For 15 point defects in crystals that contain oxygen we calculated the maximum shift of a host atom and defect formation energy with r2SCAN, using the unnamed code, and collected the results in the table below.

```
crystal,crystal structure,defect,max. shift of a host atom (Å),defect formation energy (eV)
Ti3O,P-31c,"Ti vacancy, cell of 47 atoms",0.09,2.996
LaCu7O12,Im-3,"La-on-Cu antisite (4-fold site), cell of 40 atoms",0.39,-5.423
Mg2ZnCdO4,Cm,"Mg vacancy (site 2 of 2), cell of 31 atoms",0.71,8.503
LiLa2FeO6,R-3,"Fe vacancy, cell of 39 atoms",0.10,10.637
Ba2LaNbO6,C2/m,"Nb-on-La antisite, cell of 40 atoms",0.47,3.126
Li6BrClO2,P4/mmm,"Cl-on-Br antisite, cell of 40 atoms",0.03,-0.536
ZnO,P4_2/mnm,"Li interstitial, cell of 33 atoms",0.31,-0.379
Lu4NbAlO10,Cc,"O vacancy (site 4 of 10), cell of 31 atoms",0.23,6.491
Ti6NO,P-31c,"O vacancy, cell of 63 atoms",0.02,6.285
In2Ge2O7,Fd-3m,"Ge vacancy, cell of 43 atoms",0.31,12.058
CsIO3,R3m,"I interstitial, cell of 36 atoms",2.01,3.194
Lu3GaO6,R-3,"O vacancy (site 1 of 2), cell of 39 atoms",0.60,6.237
Al2Ga2GeO8,C2/m,"O vacancy (next to 2 Al and 1 Ge), cell of 25 atoms",0.23,5.783
MgSiO3,R-3,"H interstitial, cell of 41 atoms",0.59,5.267
Ti3WO8,Cmmm,"Ti vacancy (site 1 of 2), cell of 23 atoms",0.24,5.198
```

The defect formation energy ranges from -5.423 eV for the La-on-Cu antisite in LaCu7O12 to 12.058 eV for the Ge vacancy in In2Ge2O7. Sorting by defect formation energy does not put the crystals in any recognisable order of maximum shift of a host atom.